Table of maximum atomic spin moment and gap between filled and empty levels for point defects in crystals that contain oxygen

All 9 point defects in crystals that contain oxygen in the table were calculated in GPAW with PBEsol, and the maximum atomic spin moment and gap between filled and empty levels given are the resulting values. The geometries used here come from an earlier relaxation with PBE.

| crystal | crystal structure | defect | max. spin moment of an atom (μB) | gap between filled and empty levels (eV) |
|---|---|---|---|---|
| NiCO3 | R-3c | Co-doped, cell of 40 atoms | 2.5 | 0.42 |
| MgZn7O8 | Pm | 7.14% Cu | 0.5 | 0.00 |
| ZrCd2O4 | spinel | Zr vacancy, cell of 27 atoms | 0.5 | 0.00 |
| LiIO3 | P6_3 | I vacancy, cell of 29 atoms | 0.3 | 1.05 |
| AlGaIn2O6 | R3 | In vacancy (site 2 of 2), cell of 39 atoms | 0.3 | 0.00 |
| Si2N2O | Cmc2_1 | Se-doped, cell of 30 atoms | 0.2 | 0.81 |
| Ta3NbO10 | Cm | 10% N | 0.2 | 0.00 |
| HfGeO4 | P6_3mc | Bi-doped, cell of 36 atoms | 0.2 | 0.46 |
| RbClO3 | R3m | 25% Sr | 0.1 | 0.21 |

The table shows no clear relationship between the gap between filled and empty levels and the maximum atomic spin moment.